### Density, mean nearest-neighbour distance and density of states near the Fermi level of crystals that contain tellurium

This table holds the density, mean nearest-neighbour distance and density of states near the Fermi level of 10 crystals that contain tellurium. The numbers come from rev-vdW-DF2 calculations run in VASP.

```
crystal     structure  density (g/cm³)  mean nearest-neighbour distance (Å)  DOS within 0.2 eV of the Fermi level (states/eV per atom)
GaTe             R-3m            5.328                                 2.57                                                      0.026
TiTeSe         P2_1/m            5.805                                 2.62                                                      0.419
HfSnTe2S2        P2/m            6.273                                 2.67                                                      0.243
In2GeSnTe5        R3m            6.354                                 2.95                                                      0.308
NiSn3Te4          R3m            6.659                                 2.83                                                      0.563
Cd3Te2Se        P-3m1            7.033                                 2.95                                                      0.423
SnPbTe3           R3m            7.183                                 3.06                                                      0.541
TiTaTe3Se        P3m1            7.373                                 2.72                                                      0.727
ZrWTe4           P2/m            8.053                                 2.79                                                      0.662
NiPt3Te4          R3m           10.722                                 2.59                                                      0.489
```

Compare the density of states near the Fermi level and density columns. Mostly, where the density of states near the Fermi level is higher, the density is higher too. Take NiSn3Te4 and NiPt3Te4. The density of states near the Fermi level of NiSn3Te4 is higher (0.563 states/eV per atom vs. 0.489 states/eV per atom), but its density is lower (6.659 g/cm³ vs. 10.722 g/cm³). This goes against the trend. The density of states near the Fermi level spans from 0.026 states/eV per atom for GaTe to 0.727 states/eV per atom for TiTaTe3Se.